Computed ionisation energy and band gap of selected films with (0001) faces

For 11 films with (0001) faces, the ionisation energy and band gap were calculated with VASP at the HSEsol level. The results are given in the table. Prior to these calculations, the structures were relaxed with PBE.

| crystal | crystal structure | film | ionisation energy (eV) | band gap (eV) |
|---|---|---|---|---|
| MgCdSn2O6(0001) | – | 10 Å, Cd at the surface | 6.89 | 3.564 |
| Te(0001) | P3_121 | 6.0 Å | 5.98 | 0.733 |
| Cu3AgO2(0001) | – | 12 Å, O at the surface | 6.31 | 2.019 |
| Sn3N4(0001) | P6_3/m | 6.9 Å | 6.65 | 1.156 |
| Ge(0001) | P6_3/mmc | 13.3 Å, H-capped | 4.78 | 0.709 |
| Cu6Ag2SO3(0001) | – | 12 Å, S at the surface | 6.26 | 2.143 |
| SiO2(0001) | P3_121 | 7.3 Å | 9.73 | 5.219 |
| Rh2S3(0001) | R-3c | 7.9 Å | 5.72 | 0.775 |
| TlMo3Te3(0001) | P6_3/m | 9.2 Å | 4.85 | 0.476 |
| Si3N4(0001) | P6_3/m | 4.4 Å | 6.68 | 2.427 |
| GeO2(0001) | P3_121 | 11.6 Å | 9.76 | 5.106 |

The band gap and the ionisation energy are found to rise together in most cases. A departure from this tendency is seen for Cu6Ag2SO3(0001) and Sn3N4(0001). Although the band gap of Cu6Ag2SO3(0001) (2.143 eV) is larger than that of Sn3N4(0001) (1.156 eV), its ionisation energy is lower, at 6.26 eV against 6.65 eV. The 5 crystals that contain oxygen have a mean band gap of 3.610 eV, while the mean for the others is 1.046 eV.